### Calculated mean nearest-neighbour distance, density of states near the Fermi level and formation energy for crystals of three elements

This brief covers 14 crystals of three elements. For each, it gives mean nearest-neighbour distance, density of states near the Fermi level and formation energy. The values come from PBEsol calculations run in VASP 6.6.1.

```
crystal	mean nearest-neighbour distance (Å)	DOS within 0.2 eV of the Fermi level (states/eV per atom)	formation energy (eV/atom)
Zr3HfN4 (C2/m)	2.248	0.3	-1.98
Cs2AuCl4 (I4/mmm)	2.780	0.3	-1.32
Hf3WC4 (Pm-3m)	2.262	0.3	-0.74
NbWS4 (Cmmm)	2.380	0.6	-0.71
Ti6Si2B (P-62m)	2.479	0.7	-0.71
NbCrSe4 (Cmmm)	2.458	0.5	-0.49
Al2CoNi2 (Imm2)	2.388	0.9	-0.26
Na6ZnSn2 (C2/m)	2.967	0.1	-0.16
NiSnTe2 (R-3m)	2.752	0.6	-0.15
GaNi2Bi (Pmc2_1)	2.448	0.3	-0.11
Ni3PtMo4 (P4/mmm)	2.617	0.9	-0.09
ZnAlCo (half-Heusler)	2.413	0.5	-0.01
Co5NiIr2 (C2/m)	2.519	1.3	0.04
Cu3BiP (Pmm2)	2.376	0.4	0.13
```

The mean nearest-neighbour distance and the formation energy show no clear relation in this table. No crystal here exceeds Na6ZnSn2 in mean nearest-neighbour distance, at 2.967 Å. None falls below Zr3HfN4, at 2.248 Å. By mean nearest-neighbour distance, Zr3HfN4 and Hf3WC4 are almost equal, at 2.248 Å and 2.262 Å. By formation energy, they are not, at -1.98 eV/atom and -0.74 eV/atom.